Density of states near the Fermi level, change in volume per atom and distance to the site's neighbours for a set of point defects in crystals that contain strontium

The table lists the density of states near the Fermi level, change in volume per atom and distance to the site's neighbours of 11 point defects in crystals that contain strontium, calculated with r2SCAN in the unnamed plane-wave code.

| crystal | crystal structure | defect | DOS within 0.4 eV of the Fermi level (states/eV per atom) | change in volume (%) | mean distance to neighbours (Å) |
|---|---|---|---|---|---|
| Sr2RuO4 | I4/mmm | 5% Cl | 0.443 | 4.2 | 2.2596 |
| Sr2RuSnO6 | I4/m | Pb-doped, cell of 40 atoms | 0.207 | 1.7 | 2.2003 |
| SrCu2O3 | Cmmm | 8.33% F | 0.300 | 0.9 | 2.0728 |
| SrCuO2 | P4/mmm | Ga-doped, cell of 32 atoms | 0.153 | 0.8 | 1.9159 |
| SrPtSb | P-6m2 | 12.5% Sn, +0.75% biaxial strain in the (0001) plane | 0.440 | 0.6 | 2.6121 |
| SrCu4As2 | R-3m | 7.14% S | 0.201 | 0.2 | 2.4461 |
| Sr2Cu3O5 | Cmmm | N-doped, cell of 40 atoms | 0.300 | 0.1 | 1.8826 |
| SrAl2GaSi | P-3m1 | Au-doped, cell of 40 atoms | 0.307 | 0.0 | 2.5779 |
| SrHg | CsCl type | Ga-doped, cell of 32 atoms | 0.643 | -0.3 | 3.4000 |
| SrCaZr2Al8 | R3m | Nb-doped, cell of 48 atoms | 0.431 | -0.7 | 3.1687 |
| SrNiAgAs2 | I-4m2 | 10% P, +2% biaxial strain in the (001) plane | 0.382 | -0.9 | 2.3905 |

Of the crystals in the table, Ga-doped SrHg has the largest distance to the site's neighbours (3.4000 Å) and N-doped Sr2Cu3O5 has the smallest distance to the site's neighbours (1.8826 Å). On the whole, the density of states near the Fermi level and the distance to the site's neighbours rise together: where the density of states near the Fermi level is higher, the distance to the site's neighbours is mostly larger too. An exception can be seen in Sr2RuO4 with 5% Cl and Au-doped SrAl2GaSi. With a density of states near the Fermi level of 0.443 states/eV per atom against 0.307 states/eV per atom, Sr2RuO4 with 5% Cl has the higher density of states near the Fermi level, and still its distance to the site's neighbours is smaller: 2.2596 Å against 2.5779 Å for Au-doped SrAl2GaSi.